Calculations with MACE-MPA-0, run in MACE, supplied the density and volume per atom of the 12 crystals of four elements collected in the table below.

| crystal | structure | density (g/cm³) | volume per atom (Å³) |
|---|---|---|---|
| MnMoCS | P-6m2 | 6.70 | 12.1 |
| SnGeSiC | Pmm2 | 5.30 | 18.1 |
| ScGa2InN4 | R3m | 6.72 | 11.0 |
| La3Al3N2O6 | Cm | 4.80 | 15.4 |
| FeCo2SnC | P4/mmm | 9.00 | 11.2 |
| K2HgSnBr6 | P4/mmm | 3.88 | 37.5 |
| Hf3CrC2N2 | P4mm | 11.58 | 11.5 |
| YSc2Cu3O6 | C2/m | 4.60 | 14.0 |
| TaCrS2O2 | Cmmm | 5.90 | 15.4 |
| AlAgAs2P2 | C2 | 4.44 | 21.6 |
| MgPbSeS | P4/mmm | 5.73 | 24.8 |
| Co2PdIrSi8 | P4/mmm | 6.21 | 14.3 |

At one end of the range stands Hf3CrC2N2, whose density of 11.58 g/cm³ is the highest here. At the other end is K2HgSnBr6, with 3.88 g/cm³. In most cases, the crystals with the higher density turn out to be the ones with the smaller volume per atom.

The comparison between MgPbSeS and YSc2Cu3O6 breaks the pattern. The density is 5.73 g/cm³ for MgPbSeS and 4.60 g/cm³ for YSc2Cu3O6, but the volume per atom of MgPbSeS, 24.8 Å³, is larger than the 14.0 Å³ found for YSc2Cu3O6. At first sight it seems odd that MgPbSeS is the denser of the two, since its atoms take up more room than those of YSc2Cu3O6. The explanation lies in their mass: the atoms of MgPbSeS weigh 85.6 u on average, against 38.8 u for YSc2Cu3O6, and that is enough to outweigh the larger volume per atom. The 4 crystals in the table that contain carbon have a mean density of 8.14 g/cm³, compared with 5.29 g/cm³ for the rest.